**Maximum zone-centre phonon frequency without LO shift and formation energy across crystals of three elements**

Each row is one of 18 crystals of three elements, with its calculated maximum zone-centre phonon frequency without LO shift and formation energy. The method was MACE-MPA-0, and the program was MACE 0.3.16.

```json
[
  {"crystal": "NiReBi (half-Heusler)", "max. phonon at Γ, no LO shift (cm⁻¹)": 170.67, "formation energy (eV/atom)": 0.95},
  {"crystal": "CrAuSe2 (P-3m1)", "max. phonon at Γ, no LO shift (cm⁻¹)": 180.52, "formation energy (eV/atom)": -0.13},
  {"crystal": "Cu2AgRu (P4/mmm)", "max. phonon at Γ, no LO shift (cm⁻¹)": 207.96, "formation energy (eV/atom)": 0.31},
  {"crystal": "Mn3Fe3Sn2 (P-6m2)", "max. phonon at Γ, no LO shift (cm⁻¹)": 209.18, "formation energy (eV/atom)": 0.08},
  {"crystal": "In4Co7Au (P2/m)", "max. phonon at Γ, no LO shift (cm⁻¹)": 235.01, "formation energy (eV/atom)": 0.19},
  {"crystal": "FeNi4Au2 (R-3m)", "max. phonon at Γ, no LO shift (cm⁻¹)": 262.24, "formation energy (eV/atom)": 0.21},
  {"crystal": "MnFe2Co (Pmmm)", "max. phonon at Γ, no LO shift (cm⁻¹)": 278.77, "formation energy (eV/atom)": 0.02},
  {"crystal": "Nb2Cd3P4 (P-43m)", "max. phonon at Γ, no LO shift (cm⁻¹)": 279.63, "formation energy (eV/atom)": -0.08},
  {"crystal": "LiAuGe (P6_3/mmc)", "max. phonon at Γ, no LO shift (cm⁻¹)": 310.85, "formation energy (eV/atom)": -0.38},
  {"crystal": "AlCo2Cu (P-6m2)", "max. phonon at Γ, no LO shift (cm⁻¹)": 314.43, "formation energy (eV/atom)": -0.02},
  {"crystal": "MgZn4S5 (I-4)", "max. phonon at Γ, no LO shift (cm⁻¹)": 328.32, "formation energy (eV/atom)": -0.93},
  {"crystal": "InBSb2 (Cm)", "max. phonon at Γ, no LO shift (cm⁻¹)": 480.89, "formation energy (eV/atom)": 0.47},
  {"crystal": "Ta2Al3Ni (R-3m)", "max. phonon at Γ, no LO shift (cm⁻¹)": 482.45, "formation energy (eV/atom)": -0.45},
  {"crystal": "CuAg3O2 (R-3m)", "max. phonon at Γ, no LO shift (cm⁻¹)": 580.84, "formation energy (eV/atom)": -0.27},
  {"crystal": "Sc2CdO4 (spinel)", "max. phonon at Γ, no LO shift (cm⁻¹)": 601.35, "formation energy (eV/atom)": -2.98},
  {"crystal": "MgPbO3 (R3c)", "max. phonon at Γ, no LO shift (cm⁻¹)": 602.56, "formation energy (eV/atom)": -1.76},
  {"crystal": "TiAlN2 (P3m1)", "max. phonon at Γ, no LO shift (cm⁻¹)": 707.72, "formation energy (eV/atom)": -1.40},
  {"crystal": "Zr3GeO8 (Amm2)", "max. phonon at Γ, no LO shift (cm⁻¹)": 741.71, "formation energy (eV/atom)": -2.96}
]
```

Where the maximum zone-centre phonon frequency without LO shift is higher, the formation energy is mostly lower. InBSb2 and CrAuSe2 go against this. InBSb2 has the higher maximum zone-centre phonon frequency without LO shift (480.89 cm⁻¹ against 180.52 cm⁻¹) but the higher formation energy (0.47 eV/atom against −0.13 eV/atom).